**Gap between filled and empty levels, maximum atomic spin moment and substitution energy across carbon-doped crystals that contain nitrogen**

We now look at 9 carbon-doped crystals that contain nitrogen. Their gap between filled and empty levels, maximum atomic spin moment and substitution energy, as given below, come from PBEsol calculations carried out in GPAW.

<table>
<tr><th>crystal</th><th>crystal structure</th><th>defect</th><th>gap between filled and empty levels (eV)</th><th>max. spin moment of an atom (μB)</th><th>substitution energy (eV)</th></tr>
<tr><td>Ge3N4</td><td>I-43d</td><td>C-doped, cell of 28 atoms</td><td>0.705</td><td>0.233</td><td>2.460</td></tr>
<tr><td>Si3N4</td><td>P6_3/m</td><td>C-doped, cell of 42 atoms</td><td>0.710</td><td>0.225</td><td>3.693</td></tr>
<tr><td>Si2SnN4</td><td>Cc</td><td>C-doped, cell of 28 atoms</td><td>0.674</td><td>0.224</td><td>2.941</td></tr>
<tr><td>Si3Ge3N8</td><td>C2</td><td>C-doped, cell of 28 atoms</td><td>0.744</td><td>0.222</td><td>2.926</td></tr>
<tr><td>ScIn3N4</td><td>P-43m</td><td>C-doped, cell of 32 atoms</td><td>0.397</td><td>0.213</td><td>3.627</td></tr>
<tr><td>ZrSi2Ge3N8</td><td>R-3m</td><td>C-doped, cell of 28 atoms</td><td>0.205</td><td>0.206</td><td>3.415</td></tr>
<tr><td>Mg4HfN4</td><td>P-43m</td><td>C-doped, cell of 36 atoms</td><td>0.000</td><td>0.190</td><td>4.179</td></tr>
<tr><td>AlN</td><td>wurtzite</td><td>C-doped, cell of 36 atoms</td><td>0.147</td><td>0.175</td><td>5.037</td></tr>
<tr><td>ScAl5N6</td><td>Cm</td><td>C-doped, cell of 36 atoms</td><td>0.182</td><td>0.162</td><td>4.572</td></tr>
</table>

For the gap between filled and empty levels, the two extremes are C-doped Si3Ge3N8, at 0.744 eV, and C-doped Mg4HfN4, at 0.000 eV. There is a general tendency for the maximum atomic spin moment to be larger in crystals whose gap between filled and empty levels is larger. An exception appears with C-doped Si3Ge3N8 and C-doped Ge3N4. The maximum atomic spin moment of C-doped Si3Ge3N8 is smaller (0.222 μB, against 0.233 μB for C-doped Ge3N4), even though C-doped Si3Ge3N8 has the larger gap between filled and empty levels (0.744 eV, against 0.705 eV). The 4 crystals that contain silicon have a mean gap between filled and empty levels of 0.583 eV, while the others have a mean of 0.286 eV. All defects considered here are neutral. Their energies are given for atoms exchanged with the pure elements.